## On the volume per atom and formation energy of crystals that contain tungsten

Calculations with PBE in VASP 6.6.1 yield the volume per atom and formation energy of 10 crystals that contain tungsten, which the table collects. The mean atomic mass requires no calculation of the crystal. It follows from the formula alone.

| crystal | volume per atom (Å³) | formation energy (eV/atom) | mean atomic mass (u) |
|---|---|---|---|
| Ta2NbWSe8 (P2/m) | 21.9 | -0.489 | 105.87 |
| Nb2W3 (Fmmm) | 16.8 | -0.039 | 147.47 |
| TiVW (Imma) | 16.1 | 0.012 | 94.22 |
| Ti2CoCu3W2 (I4mm) | 14.0 | 0.065 | 89.12 |
| CrWO6 (P4mm) | 13.9 | -1.785 | 41.48 |
| W2SnO8 (Cmmm) | 12.0 | -1.844 | 55.85 |
| VWO5 (Pmma) | 11.3 | -2.118 | 44.97 |
| HfWMo2N4 (P2/m) | 10.5 | -0.631 | 76.28 |
| NbAlW3N5 (P3m1) | 10.3 | -0.410 | 74.14 |
| TiWCN (R3m) | 10.2 | -0.688 | 64.43 |

The formation energy ranges from -2.118 eV/atom for VWO5 to 0.065 eV/atom for Ti2CoCu3W2. As a tendency, the mean atomic mass is higher in those crystals whose formation energy is higher. Compare Ti2CoCu3W2 and Ta2NbWSe8: the first has the higher formation energy, 0.065 eV/atom against -0.489 eV/atom, but its mean atomic mass is lower, 89.12 u against 105.87 u. Among the crystals, 3 contain oxygen. Their formation energies average -1.916 eV/atom, those of the others -0.311 eV/atom. Whether every one of these crystals can actually be made is not settled by such calculations. Some are known only on paper.